# Platinum vacancies: density of states near the Fermi level and defect formation energy

For 17 platinum vacancies the density of states near the Fermi level and defect formation energy were computed with PBEsol, using Quantum ESPRESSO, and the results are listed below.

```json
[
  {"crystal": "CdPt3", "crystal structure": "Cu3Au type", "defect": "Pt vacancy, cell of 31 atoms", "DOS within 0.4 eV of the Fermi level (states/eV per atom)": 0.8, "defect formation energy (eV)": 1.280},
  {"crystal": "NiPt", "crystal structure": "P4/mmm", "defect": "Pt vacancy, cell of 31 atoms", "DOS within 0.4 eV of the Fermi level (states/eV per atom)": 1.4, "defect formation energy (eV)": 1.935},
  {"crystal": "PtRuRe2Si2", "crystal structure": "Pmn2_1", "defect": "Pt vacancy, cell of 23 atoms", "DOS within 0.4 eV of the Fermi level (states/eV per atom)": 0.6, "defect formation energy (eV)": 1.610},
  {"crystal": "Cu3Pt", "crystal structure": "Cu3Au type", "defect": "Pt vacancy, cell of 31 atoms", "DOS within 0.4 eV of the Fermi level (states/eV per atom)": 0.5, "defect formation energy (eV)": 1.506},
  {"crystal": "La2ZnPtGe2", "crystal structure": "P-6m2", "defect": "Pt vacancy, cell of 23 atoms", "DOS within 0.4 eV of the Fermi level (states/eV per atom)": 0.7, "defect formation energy (eV)": 2.294},
  {"crystal": "Pt7Sb", "crystal structure": "Fm-3m", "defect": "Pt vacancy (next to 10 Pt and 2 Sb), cell of 31 atoms", "DOS within 0.4 eV of the Fermi level (states/eV per atom)": 0.9, "defect formation energy (eV)": 0.559},
  {"crystal": "Pt3Pb", "crystal structure": "Cu3Au type", "defect": "Pt vacancy, cell of 31 atoms", "DOS within 0.4 eV of the Fermi level (states/eV per atom)": 0.3, "defect formation energy (eV)": 0.256},
  {"crystal": "AlPt", "crystal structure": "CsCl type", "defect": "Pt vacancy, cell of 31 atoms", "DOS within 0.4 eV of the Fermi level (states/eV per atom)": 0.4, "defect formation energy (eV)": 1.306},
  {"crystal": "Pt2Si3", "crystal structure": "P6_3/mmc", "defect": "Pt vacancy, cell of 29 atoms", "DOS within 0.4 eV of the Fermi level (states/eV per atom)": 0.3, "defect formation energy (eV)": 1.107},
  {"crystal": "ZrPt4MoSi6", "crystal structure": "Pm", "defect": "Pt vacancy (site 1 of 4), cell of 23 atoms", "DOS within 0.4 eV of the Fermi level (states/eV per atom)": 0.3, "defect formation energy (eV)": 3.026},
  {"crystal": "PtGe2", "crystal structure": "Pnnm", "defect": "Pt vacancy, cell of 23 atoms", "DOS within 0.4 eV of the Fermi level (states/eV per atom)": 0.4, "defect formation energy (eV)": 2.509},
  {"crystal": "PtIrSi2", "crystal structure": "Cm", "defect": "Pt vacancy (site 3 of 3), cell of 31 atoms", "DOS within 0.4 eV of the Fermi level (states/eV per atom)": 0.2, "defect formation energy (eV)": 2.438},
  {"crystal": "PtRu2", "crystal structure": "Immm", "defect": "Pt vacancy, cell of 26 atoms", "DOS within 0.4 eV of the Fermi level (states/eV per atom)": 1.0, "defect formation energy (eV)": 2.768},
  {"crystal": "FePtSi4", "crystal structure": "R-3m", "defect": "Pt vacancy, cell of 23 atoms", "DOS within 0.4 eV of the Fermi level (states/eV per atom)": 0.4, "defect formation energy (eV)": 3.504},
  {"crystal": "FePt3", "crystal structure": "Cu3Au type", "defect": "Pt vacancy, cell of 31 atoms", "DOS within 0.4 eV of the Fermi level (states/eV per atom)": 1.0, "defect formation energy (eV)": 1.421},
  {"crystal": "Pt2MoSi3", "crystal structure": "Pmc2_1", "defect": "Pt vacancy (5-fold site), cell of 23 atoms", "DOS within 0.4 eV of the Fermi level (states/eV per atom)": 0.2, "defect formation energy (eV)": 2.611},
  {"crystal": "PdPtTe2Se2", "crystal structure": "P3m1", "defect": "Pt vacancy, cell of 23 atoms", "DOS within 0.4 eV of the Fermi level (states/eV per atom)": 0.4, "defect formation energy (eV)": 1.721}
]
```

At the top end of the defect formation energy column sits the Pt vacancy in FePtSi4 with 3.504 eV. At the bottom end sits the Pt vacancy in Pt3Pb with 0.256 eV. I could not see any consistent connection between the defect formation energies and the densities of states near the Fermi level in this set.

For clarity, these are neutral defects, and the energies assume atoms are exchanged with the pure elements.